Here we have 10 crystals that contain antimony. Their elastic constant C33, shear modulus and longitudinal speed of sound were computed with PET-OMat-S, using UPET 0.3.1.

| crystal | C33 (GPa) | shear modulus (GPa) | longitudinal speed of sound (km/s) |
|---|---|---|---|
| B5SbAs3P (R3m) | 304 | 110 | 7.373 |
| FeCo6Sb (P4/mmm) | 175 | 72 | 4.782 |
| Ga4SbAs2P (P-42m) | 94 | 37 | 4.673 |
| AlGaSbAs (P3m1) | 113 | 32 | 4.599 |
| Al4Ga3Sb5As2 (R3m) | 103 | 29 | 4.445 |
| GaIn2Sb2P (P3m1) | 88 | 23 | 3.803 |
| Al2In3Sb4As (R3m) | 84 | 21 | 3.800 |
| MnFeSb (P-62m) | 103 | 19 | 3.902 |
| MgAgSb (P4/nmm) | 94 | 16 | 3.560 |
| Ag2AuSb (P3m1) | 127 | 6 | 2.838 |

Of all entries, B5SbAs3P has the highest shear modulus, at 110 GPa, and Ag2AuSb the lowest, at 6 GPa. As a rule, crystals with a higher shear modulus here also have a higher longitudinal speed of sound, though not every pair follows it. Look at GaIn2Sb2P and MnFeSb to see that the rule is not strict: GaIn2Sb2P has a higher shear modulus (23 GPa against 19 GPa), but a lower longitudinal speed of sound (3.803 km/s against 3.902 km/s). If we split the table, the 3 crystals that contain phosphorus average 57 GPa in shear modulus, the remaining ones 28 GPa.